## Computed mean nearest-neighbour distances of crystals of two elements

The following table gives the mean nearest-neighbour distances for 10 crystals of two elements. These values come from SevenNet-l3i5 calculations carried out in SevenNet 0.13.0. The mean atomic mass is not a calculated result but follows directly from the chemical formula.

```
crystal  structure  mean atomic mass (u)  mean nearest-neighbour distance (Å)
Ni3O4        Fd-3m                    34                                1.861
Ta2O5       I4/mmm                    63                                1.922
GaN       wurtzite                    42                                1.966
Na2O         Pn-3m                    21                                2.195
Si3Ge           Cm                    39                                2.382
V3Sn         Pm-3n                    68                                2.555
MgNi     CsCl type                    41                                2.631
ZnPd     CsCl type                    86                                2.660
ScCd     CsCl type                    79                                3.072
Na3Bi2        C2/c                    97                                3.298
```

The mean nearest-neighbour distance is largest for Na3Bi2 (3.298 Å) and smallest for Ni3O4 (1.861 Å). A larger mean nearest-neighbour distance is, in most cases, accompanied by a higher mean atomic mass. Si3Ge departs from this trend. Its mean nearest-neighbour distance is larger than that of Ta2O5 (2.382 Å against 1.922 Å), yet its mean atomic mass is lower (39 u against 63 u). Although their mean nearest-neighbour distance is almost equal, at 2.631 Å for MgNi and 2.660 Å for ZnPd, the two differ clearly in mean atomic mass: 41 u against 86 u.